## Crystals of space group Cmmm that contain ruthenium and their calculated mean nearest-neighbour distance, Young's modulus and minimum optical phonon frequency

The table below lists the mean nearest-neighbour distance, Young's modulus and minimum optical phonon frequency of 13 crystals of space group Cmmm that contain ruthenium, calculated with PET-OMat-S in UPET 0.3.1.

| crystal | mean nearest-neighbour distance (Å) | Young's modulus (GPa) | min. optical phonon at Γ (cm⁻¹) |
|---|---|---|---|
| Co2NiRu3 | 2.567 | 317.5 | 131.93 |
| Co2NiRuSi8 | 2.341 | 120.4 | 58.83 |
| RuMo3Si8 | 2.500 | 271.3 | 51.26 |
| TiRuS4 | 2.358 | 69.8 | 27.89 |
| YRhRu2Si2 | 2.541 | 235.1 | 70.75 |
| NiPtRu2 | 2.643 | 325.6 | 65.93 |
| Mn3Co2RuGe6 | 2.470 | 213.6 | -113.28 |
| TiNi2RuSi8 | 2.380 | 176.1 | -46.85 |
| Ir2RuWO8 | 1.983 | 256.4 | 158.81 |
| RuSiS4 | 2.311 | 129.5 | 111.38 |
| Ni3RuSi8 | 2.364 | 108.3 | 84.14 |
| Al3CuRu2 | 2.555 | 245.4 | 133.20 |
| Al5Co2Ru3 | 2.512 | 263.9 | 92.32 |

The highest Young's modulus in the table belongs to NiPtRu2, at 325.6 GPa, while the lowest is that of TiRuS4, at 69.8 GPa. A tendency can be observed for the mean nearest-neighbour distance to be larger in crystals whose Young's modulus is higher, though not without exceptions. The tendency does not hold for Ir2RuWO8 and TiNi2RuSi8. The Young's modulus is 256.4 GPa for Ir2RuWO8 and 176.1 GPa for TiNi2RuSi8, but the mean nearest-neighbour distance of Ir2RuWO8, 1.983 Å, is smaller than the 2.380 Å of TiNi2RuSi8. In the table of phonon frequencies, negative values denote imaginary frequencies. Their presence indicates that the structure is not stable in this form.